We calculate the volume per atom and density of states near the Fermi level of 6 crystals of space group P6_3/mmc with PBE+D4 in CP2K 2026.2, and the following table reports the results. The calculations do not produce the mean atomic mass. We obtain it from the formula.

| crystal | mean atomic mass (u) | volume per atom (Å³) | DOS within 0.2 eV of the Fermi level (states/eV per atom) |
|---|---|---|---|
| Li2AuP | 60.5 | 14.938 | 0.07 |
| CuAu2 | 152.5 | 15.612 | 0.30 |
| AlAu2 | 140.3 | 16.357 | 0.22 |
| AgAu2 | 167.3 | 17.424 | 0.25 |
| GaS | 50.9 | 21.252 | 0.37 |
| GaSe | 74.3 | 24.573 | 0.38 |

Among these crystals, GaSe has the highest density of states near the Fermi level, 0.38 states/eV per atom, and Li2AuP the lowest, 0.07 states/eV per atom. On the whole, the volume per atom grows with the density of states near the Fermi level, although the trend admits exceptions. Compare CuAu2 with AlAu2. The density of states near the Fermi level of CuAu2 is higher (0.30 states/eV per atom against 0.22 states/eV per atom), while its volume per atom is smaller (15.612 Å³ against 16.357 Å³).